This table holds elastic constant C33 and Young's modulus for 13 crystals of space group P6_3/mmc. The calculations used SevenNet-l3i5 as implemented in SevenNet.

\begin{tabular}{lrr}
\hline
crystal & C33 (GPa) & Young's modulus (GPa) \\
\hline
NaLiS2 & 44.77 & 12.8 \\
YGaPt2 & 157.53 & 80.6 \\
TiCuSb & 149.94 & 86.7 \\
Cu & 246.03 & 118.1 \\
ScZn2InO5 & 220.07 & 129.9 \\
NiPtSi & 229.04 & 143.8 \\
MgNi2Si & 144.49 & 144.0 \\
MnAlNi & 182.43 & 159.3 \\
CoIrSi & 457.66 & 194.4 \\
Ti3InN2 & 328.77 & 213.7 \\
TiMnN2 & 357.36 & 240.1 \\
Ti3AlN2 & 346.45 & 250.9 \\
Ti3GaN2 & 382.69 & 254.6 \\
\hline
\end{tabular}

Where the elastic constant C33 is higher, the Young's modulus is usually higher too. Cu and MgNi2Si break the trend. With 246.03 GPa, the elastic constant C33 of Cu is higher than the 144.49 GPa of MgNi2Si. The Young's modulus of Cu is lower, though: 118.1 GPa against 144.0 GPa. Going down the group, the elastic constant C33 goes up and down: Ti3AlN2 346.45 GPa, Ti3GaN2 382.69 GPa, Ti3InN2 328.77 GPa.